On the maximum atomic spin moment and maximum shift of a host atom of point defects in crystals that contain bromine

Using the unnamed code with rVV10, the maximum atomic spin moment and maximum shift of a host atom were computed for 7 point defects in crystals that contain bromine. The table below summarises the results.

```json
[
  {"crystal": "Ge3I5Br", "crystal structure": "P3m1", "defect": "I vacancy (site 2 of 5), cell of 35 atoms", "max. spin moment of an atom (μB)": 0.185, "max. shift of a host atom (Å)": 0.470},
  {"crystal": "GaNiS2Br2", "crystal structure": "Pmm2", "defect": "S interstitial, cell of 25 atoms", "max. spin moment of an atom (μB)": 0.199, "max. shift of a host atom (Å)": 1.168},
  {"crystal": "ThBaBr6", "crystal structure": "Pmma", "defect": "Cu interstitial, cell of 33 atoms", "max. spin moment of an atom (μB)": 0.202, "max. shift of a host atom (Å)": 0.257},
  {"crystal": "PbBr2", "crystal structure": "P3m1", "defect": "Br-on-Pb antisite (site 2 of 3), cell of 36 atoms", "max. spin moment of an atom (μB)": 0.214, "max. shift of a host atom (Å)": 0.703},
  {"crystal": "ThCa2HfBr12", "crystal structure": "Pmm2", "defect": "Br vacancy (site 3 of 8), cell of 31 atoms", "max. spin moment of an atom (μB)": 0.232, "max. shift of a host atom (Å)": 0.219},
  {"crystal": "CrSBr", "crystal structure": "Pmmn", "defect": "S vacancy, cell of 35 atoms", "max. spin moment of an atom (μB)": 2.976, "max. shift of a host atom (Å)": 0.154},
  {"crystal": "Mg2FeBr5Cl", "crystal structure": "P3m1", "defect": "Mg vacancy (next to 6 Br), cell of 35 atoms", "max. spin moment of an atom (μB)": 3.530, "max. shift of a host atom (Å)": 0.087}
]
```

Of the crystals in the table, the S interstitial in GaNiS2Br2 had the largest maximum shift of a host atom, at 1.168 Å, and the Mg vacancy in Mg2FeBr5Cl the smallest, at 0.087 Å. The maximum shift of a host atom and the maximum atomic spin moment generally moved in opposite directions: a larger maximum shift of a host atom mostly went with a smaller maximum atomic spin moment. This tendency did not hold for the S interstitial in GaNiS2Br2 and the I vacancy in Ge3I5Br. Although the S interstitial in GaNiS2Br2 had the larger maximum shift of a host atom (1.168 Å against 0.470 Å), its maximum atomic spin moment of 0.199 μB was larger than the 0.185 μB of the I vacancy in Ge3I5Br.